Films with (110) faces compared by electron affinity, ionisation energy and minimum direct gap

Listed below are 10 films with (110) faces with their electron affinity, ionisation energy and minimum direct gap, each worked out in CP2K with LDA. For the geometry, we relied on structures that had already been relaxed with PBEsol.

```
crystal,crystal structure,film,electron affinity (eV),ionisation energy (eV),minimum direct gap (eV)
SiGe(110),zinc blende,"9.8 Å, H-capped",3.257,4.35,1.092
Sc2GaInN4(110),P4/mmm,9.0 Å,4.171,4.37,0.330
InAs(110),zinc blende,12.9 Å,4.430,4.93,0.498
Si(110),C2/m,"6.5 Å, H-capped",3.084,5.17,2.345
InCuSe2(110),I-42d,4.1 Å,4.207,5.48,1.275
KF(110),rock salt,15.0 Å,1.043,5.90,4.862
ZnS(110),zinc blende,17.0 Å,3.906,6.05,2.148
GaN(110),zinc blende,11.1 Å,4.575,6.09,1.553
Si2N2O(110),–,"9 Å, N at the surface",3.328,7.17,3.923
CdF2(110),fluorite,9.5 Å,5.122,7.73,2.830
```

As a rule of thumb, the ionisation energy tends to be higher where the minimum direct gap is larger. There are exceptions. Not all crystals follow this pattern. The minimum direct gap is larger for Si(110) (2.345 eV) than for GaN(110) (1.553 eV), whereas the ionisation energy of Si(110) (5.17 eV) is lower than that of GaN(110) (6.09 eV). KF(110) is a further exception. Its minimum direct gap is larger than that of CdF2(110) (4.862 eV against 2.830 eV), yet its ionisation energy is lower than that of CdF2(110) (5.90 eV against 7.73 eV).